The table summarizes MACE-MPA-0 results from MACE for the density, formation energy and mean nearest-neighbour distance of 8 crystals of space group P4/mmm. The mean atomic mass in the table requires no calculation, since it follows from the formula.

```
crystal    density (g/cm³)  mean atomic mass (u)  formation energy (eV/atom)  mean nearest-neighbour distance (Å)
Ba2YCu3O6            5.836                 54.18                       -2.02                               2.0973
ZrRu2PbO6            8.079                 59.66                       -1.28                               2.1096
Ca2HfTiO6            5.199                 40.25                       -3.30                               2.1222
V8CN                 5.781                 43.36                       -0.31                               2.1284
Sr2LaTaO6            5.960                 59.11                       -2.94                               2.2732
FeAuIr6             20.027                175.77                        0.17                               2.6942
TaNbMo6             10.813                106.19                       -0.09                               2.7669
MgSnTe2              5.516                 99.55                       -0.54                               3.1028
```

Broadly, crystals with a higher density also tend to have a higher mean atomic mass. Not every crystal follows this pattern. Compare Ba2YCu3O6 and MgSnTe2, whose density values are 5.836 g/cm³ and 5.516 g/cm³, respectively. Although the density of Ba2YCu3O6 is higher, its mean atomic mass (54.18 u) is lower than that of MgSnTe2 (99.55 u).

The heavier atoms of MgSnTe2 would on their own make it denser than Ba2YCu3O6. What tips the balance is the space they occupy: 29.97 Å³ per atom for MgSnTe2, against 15.42 Å³ for Ba2YCu3O6. With density given by mean atomic mass over volume per atom, that difference accounts for the result. Taken as a group, the 4 crystals that contain oxygen show a mean density of 6.269 g/cm³. For the remaining crystals the mean is 10.534 g/cm³.